Band gaps across crystals of space group P-6m2 that contain chlorine

The numbers in this table are calculated, not measured: band gaps for 10 crystals of space group P-6m2 that contain chlorine, from PBEsol runs in GPAW. All geometries had been relaxed with PBE before this step. For the mean atomic mass, the formula is all we need, so it isn't a result of the calculations.

| crystal | band gap (eV) | mean atomic mass (u) |
|---|---|---|
| LaBe2N2Cl | 1.38 | 37 |
| Be2GaN2Cl | 0.71 | 25 |
| LiInBiCl | 0.00 | 92 |
| Cs2Cd2Br3Cl3 | 3.01 | 84 |
| LiInAsCl | 0.00 | 58 |
| Cs2Zn2Br3Cl3 | 3.40 | 74 |
| LuBe2N2Cl | 0.86 | 43 |
| CsRbMg2Cl6 | 4.76 | 48 |
| LiInPCl | 0.00 | 47 |
| Ti2Pb2P3Cl3 | 0.00 | 71 |

If we group the 3 crystals that contain caesium on their own, their band gap averages 3.72 eV. The others average 0.42 eV. There is no obvious pattern linking mean atomic mass to band gap among these crystals.